# Crystals that contain copper: mean nearest-neighbour distance, maximum zone-centre phonon frequency without LO shift and minimum optical phonon frequency

Calculations with PET-OMAD-S in UPET 0.3.1 supplied the mean nearest-neighbour distance, maximum zone-centre phonon frequency without LO shift and minimum optical phonon frequency for the 14 crystals that contain copper listed here. Unlike the other columns, the mean atomic mass was not calculated but derived from each formula.

\begin{tabular}{lrrrrr}
\hline
crystal & structure & mean nearest-neighbour distance (Å) & max. phonon at Γ, no LO shift (cm⁻¹) & mean atomic mass (u) & min. optical phonon at Γ (cm⁻¹) \\
\hline
Li2Cu & R3m & 2.59 & 355 & 25.81 & 113.7 \\
LiAl2Cu & Heusler & 2.59 & 418 & 31.11 & 180.5 \\
Al2InCuO4 & P-6m2 & 1.94 & 767 & 37.04 & 55.0 \\
CuO & P4\_2/mmc & 1.93 & 527 & 39.77 & 162.4 \\
Ga2InCuO4 & P-6m2 & 1.97 & 713 & 47.73 & 47.6 \\
Li2CuSn & F-43m & 2.69 & 381 & 49.03 & 142.1 \\
MgZnCu2 & Heusler & 2.59 & 289 & 54.19 & 114.0 \\
TaNb2Al7Cu & Cm & 2.67 & 368 & 56.29 & 104.5 \\
MgCuAg & Imma & 2.67 & 285 & 65.24 & 18.3 \\
LiLuCu2 & Heusler & 2.77 & 328 & 77.25 & 92.4 \\
AlCuTe2 & P3m1 & 2.55 & 362 & 86.43 & 35.3 \\
AlCuIr & Imma & 2.45 & 542 & 94.25 & -62.8 \\
HfCu & Cm & 2.60 & 224 & 121.02 & -42.4 \\
Cu3Sn2Bi3 & P4mm & 2.91 & 132 & 131.87 & -26.6 \\
\hline
\end{tabular}

Broadly speaking, minimum optical phonon frequency and mean atomic mass move in opposite directions in this table. The trend fails for MgZnCu2 against Al2InCuO4: MgZnCu2 leads in minimum optical phonon frequency (114.0 cm⁻¹ against 55.0 cm⁻¹), but its mean atomic mass is higher (54.19 u against 37.04 u). Separating out the 4 crystals that contain lithium gives an average minimum optical phonon frequency of 132.2 cm⁻¹ for this group and 40.5 cm⁻¹ for all others. Among these crystals, LiAl2Cu has the highest minimum optical phonon frequency, at 180.5 cm⁻¹, and AlCuIr the lowest, at -62.8 cm⁻¹.

Where the table lists a negative phonon frequency, the value is in fact imaginary. The structure in this form is therefore not stable.